All values in this table were calculated with PBEsol, using the unnamed plane-wave code. It covers the maximum shift of a host atom and gap between filled and empty levels of 8 point defects in crystals that contain oxygen.

```
crystal	crystal structure	defect	max. shift of a host atom (Å)	gap between filled and empty levels (eV)
ZrHfSi2O8	I-4m2	Si vacancy (site 2 of 2), cell of 47 atoms	0.09	0.06
NaLiNb2O6	R3	O vacancy (4-fold site), cell of 39 atoms	0.15	0.12
Li2NiO2	Immm	Li vacancy, cell of 44 atoms	0.15	0.00
Nb2O5	–	O vacancy (site 1 of 5), sheet, cell of 27 atoms	0.23	0.29
Mg2HfGeO6	R3	Mg vacancy (site 2 of 2), cell of 39 atoms	0.27	0.00
CsKTl2O2	P-1	K vacancy, cell of 35 atoms	0.27	0.00
LaAlO3	R-3c	La-on-Al antisite, cell of 40 atoms	0.40	4.25
AlGaO3	Cm	Ga vacancy (6-fold site), cell of 29 atoms	0.40	0.02
```

Sorting the entries by maximum shift of a host atom did not bring any order into the gap between filled and empty levels.